Calculated density, longitudinal speed of sound and transverse speed of sound for crystals of space group Imm2

This table gathers calculated density, longitudinal speed of sound and transverse speed of sound for 8 crystals of space group Imm2. The calculations were done in UPET 0.3.1 with PET-OMat-S.

| crystal | density (g/cm³) | longitudinal speed of sound (km/s) | transverse speed of sound (km/s) |
|---|---|---|---|
| ZnCdHgTe3 | 6.2 | 3.04 | 1.59 |
| InFe6Pb5 | 10.4 | 3.11 | 1.62 |
| Li3CoNi5Ge3 | 7.2 | 5.01 | 2.23 |
| Mg7SeS6 | 2.2 | 5.95 | 2.91 |
| TiTaAl8Co2 | 5.3 | 6.07 | 3.20 |
| Ti3Al8Mo | 4.0 | 6.99 | 3.96 |
| MoSi2C3 | 4.6 | 8.07 | 4.06 |
| Nb3CrN4 | 7.7 | 8.31 | 4.85 |

Sorted by transverse speed of sound, the crystals stand in exactly the same order as sorted by longitudinal speed of sound, without exception. Nb3CrN4 has the highest longitudinal speed of sound here, 8.31 km/s, while ZnCdHgTe3 has the lowest longitudinal speed of sound, 3.04 km/s.